Computed density of states near the Fermi level and Fermi velocity of crystals of space group I4/mmm

We calculated the density of states near the Fermi level and Fermi velocity of 7 crystals of space group I4/mmm with optB88-vdW. The calculations were run in CP2K 2026.2, and the results are collected in the table below. Before these calculations, the structures had been relaxed with another method, r2SCAN. The mean atomic mass is given from the formula of each crystal. No calculation of the structure enters it.

```
crystal	DOS within 0.2 eV of the Fermi level (states/eV per atom)	mean atomic mass (u)	mean Fermi velocity (×10⁵ m/s)
Pd2W	0.713	132	1.91
Pd2Mo	0.929	103	2.03
Ti2AlCu	1.177	47	3.12
NbPd2	0.734	102	3.22
V2In	0.722	72	3.40
TaPd2	0.520	131	4.07
WMo2	0.572	125	7.08
```

The highest density of states near the Fermi level in the table belongs to Ti2AlCu (1.177 states/eV per atom). The lowest density of states near the Fermi level belongs to TaPd2 (0.520 states/eV per atom). The mean atomic mass and the density of states near the Fermi level tend to run in opposite directions here. Where the mean atomic mass is higher, the density of states near the Fermi level is mostly lower. Compare Pd2Mo with V2In: the mean atomic mass of Pd2Mo is higher (103 u against 72 u), while its density of states near the Fermi level is higher (0.929 states/eV per atom against 0.722 states/eV per atom). This runs against the tendency.